## Minimum optical phonon frequency, volume per atom, shear modulus and elastic constant C12 of crystals that contain zirconium

Listed below are 11 crystals that contain zirconium together with their minimum optical phonon frequency, volume per atom, shear modulus and elastic constant C12. These quantities were computed at the SevenNet-l3i5 level, and SevenNet 0.13.0 was used for all calculations.

```
crystal,structure,min. optical phonon at Γ (cm⁻¹),volume per atom (Å³),shear modulus (GPa),C12 (GPa)
Zr2HfCN2,P3m1,70,12.39,128.52,168.85
ZrHf4CN4,R3m,69,11.98,129.90,174.05
ZrMoSe8,P422,44,23.91,17.13,22.10
Ba2SrZr3O9,P-3m1,-99,15.20,85.39,89.50
Zr4HfO10,I4/m,91,11.28,95.64,158.28
BaZrO3,cubic perovskite,82,15.41,88.45,78.37
ZrHfCN,P4/mmm,155,12.42,148.15,190.81
Zr4GeO10,R-3m,-183,11.00,76.88,167.74
ZrWN2,P-3m1,76,11.44,108.26,283.11
ZrHf3N4,R-3m,82,11.83,121.42,171.58
Zr4HfN5,R-3m,82,12.16,122.82,159.54
```

In most cases, the elastic constant C12 is higher where the shear modulus is higher. Contrary to this tendency, Zr2HfCN2 has a higher shear modulus than ZrWN2 (128.52 GPa against 108.26 GPa), while its elastic constant C12 is lower (168.85 GPa against 283.11 GPa). Of all entries, ZrWN2 shows the highest elastic constant C12 (283.11 GPa) and ZrMoSe8 the lowest (22.10 GPa). A mean elastic constant C12 of 191.32 GPa is obtained for the 6 crystals that contain nitrogen, and one of 103.20 GPa for the remaining crystals.

Negative entries in the phonon frequency table are to be read as imaginary frequencies. Where they occur, the structure is not stable in this form.